## Films that contain carbon, with mean nearest-neighbour distance, work function and surface energy

Calculated mean nearest-neighbour distance, work function and surface energy are tabulated for 16 films that contain carbon. Calculations were done with LDA in GPAW 26.7.0.

| crystal | crystal structure | film | mean nearest-neighbour distance (Å) | work function (eV) | surface energy (J/m²) |
|---|---|---|---|---|---|
| Y3C2Br(11-20) | P-3m1 | 5.4 Å | 2.411 | 3.1 | 1.84 |
| ScZr2C3(001) | I4/mmm | 20.8 Å | 2.279 | 4.6 | 2.03 |
| Nb2GaC(10-10) | P6_3/mmc | 10.7 Å | 2.269 | 4.3 | 3.17 |
| HfC(110) | rock salt | 8.1 Å | 2.218 | 4.0 | 4.08 |
| TaNbC2(110) | P4/mmm | 6.6 Å | 2.133 | 3.8 | 1.92 |
| TaNbWC3(110) | I4mm | 6.6 Å | 2.104 | 4.1 | 1.82 |
| HfTaC2(11-20) | R-3m | 6.3 Å | 2.091 | 4.0 | 3.96 |
| Ge3C(11-20) | P3m1 | 5.4 Å | 2.069 | 4.6 | 0.62 |
| Ta2NbC3(10-10) | P-3m1 | 5.4 Å | 2.022 | 4.5 | 3.87 |
| SiC(001) | rock salt | 4.1 Å | 1.995 | 4.9 | 1.81 |
| TiWC2(10-10) | R-3m | 4.4 Å | 1.975 | 4.8 | 4.05 |
| NbSiC2(10-10) | P6_3mc | 11.0 Å | 1.904 | 4.0 | 1.75 |
| WMoC2S2(010) | Cm | 5.6 Å | 1.891 | 5.5 | 0.11 |
| Co2C(001) | Pnnm | 7.1 Å | 1.832 | 5.5 | 3.45 |
| VBC(11-20) | P-6m2 | 5.5 Å | 1.781 | 5.3 | 2.14 |
| RbC8(10-10) | P6/mmm | 4.3 Å | 1.459 | 4.4 | 2.54 |

The surface energy ranges from 0.11 J/m² for WMoC2S2(010) to 4.08 J/m² for HfC(110). No clear relation between the work function and the surface energy is seen in this table.